**Calculated mean nearest-neighbour distance, band gap and electron affinity of films with (100) faces**

Calculations with r2SCAN, run in VASP 6.6.1, provide the mean nearest-neighbour distance, band gap and electron affinity of the 13 films with (100) faces listed below.

```
crystal         crystal structure   film  mean nearest-neighbour distance (Å)  band gap (eV)  electron affinity (eV)
BSbO4(100)                    I-4  4.8 Å                                 1.50           3.93                    2.63
HfWO4(100)                 P4/nmm  3.5 Å                                 1.98           0.27                    3.60
Sr2MgWO6(100)                I4/m  8.2 Å                                 1.99           2.13                    3.41
Sr2TiSnO6(100)               I4/m  8.4 Å                                 2.04           2.92                    3.53
ZnSn2O3(100)                 C2/m  8.9 Å                                 2.04           2.20                    2.90
ZrSeO(100)                 P4/nmm  7.3 Å                                 2.34           1.49                    3.89
YClO(100)                  P4/nmm  5.8 Å                                 2.40           4.41                    1.84
ThSO(100)                  P4/nmm  3.9 Å                                 2.47           3.75                    3.06
K2S3(100)                  Cmc2_1  7.2 Å                                 2.49           2.03                    2.81
Cd2SeS(100)                Pmn2_1  8.4 Å                                 2.53           1.94                    4.19
In3As2P(100)                I-4m2  6.4 Å                                 2.59           0.75                    4.44
Cd3TeSeS(100)                Imm2  8.7 Å                                 2.59           1.57                    4.10
Mg5Te3Se2(100)               C2/m  4.6 Å                                 2.71           2.02                    3.56
```

As a rule, those crystals whose electron affinity is larger have a band gap that is smaller. Not every pair follows the trend. Sr2TiSnO6(100), whose electron affinity is larger than that of K2S3(100) (3.53 eV versus 2.81 eV), has a band gap of 2.92 eV, which is larger than the 2.03 eV found for K2S3(100). At the upper end of the range of band gaps stands YClO(100) with 4.41 eV, and at the lower end HfWO4(100) with 0.27 eV.